# Band gap and effective electron mass of crystals that contain zirconium

For 9 crystals that contain zirconium, the band gap and effective electron mass were calculated with WC, using Quantum ESPRESSO 7.5. The values are given in the table below. The geometries were taken from an earlier relaxation with PBE. The values of the mean atomic mass follow directly from the chemical formula and are not calculated results.

| crystal | structure | band gap (eV) | mean atomic mass (u) | electron mass (mₑ) |
|---|---|---|---|---|
| ZrHf3O8 | P-4m2 | 4.34 | 63 | 1.067 |
| ZrHf3O8 | C222 | 4.24 | 63 | 0.640 |
| ZrHfO4 | P-4m2 | 4.22 | 56 | 0.863 |
| ZrHfGe2O8 | I-4 | 3.78 | 45 | 0.789 |
| Ba2ZrTiO6 | Amm2 | 2.76 | 51 | 0.704 |
| Ba2ZrTiO6 | Fm-3m | 2.29 | 51 | 0.612 |
| ZrGe3O8 | C222 | 2.21 | 36 | 0.375 |
| ZrHfS4 | P-4m2 | 0.71 | 66 | 0.499 |
| Mg2ZrSnO6 | P4/mmm | 0.66 | 35 | 0.245 |

As a rule, the crystals with the larger effective electron mass are also those with the larger band gap. This does not hold for ZrHfGe2O8 and ZrHf3O8 (C222). The effective electron mass of ZrHfGe2O8 is larger (0.789 mₑ against 0.640 mₑ), but its band gap is smaller (3.78 eV against 4.24 eV). Taken together, the 5 crystals that contain hafnium give a mean effective electron mass of 0.772 mₑ, the remaining ones a mean of 0.484 mₑ. The effective electron mass ranges from 0.245 mₑ for Mg2ZrSnO6 to 1.067 mₑ for ZrHf3O8 (P-4m2).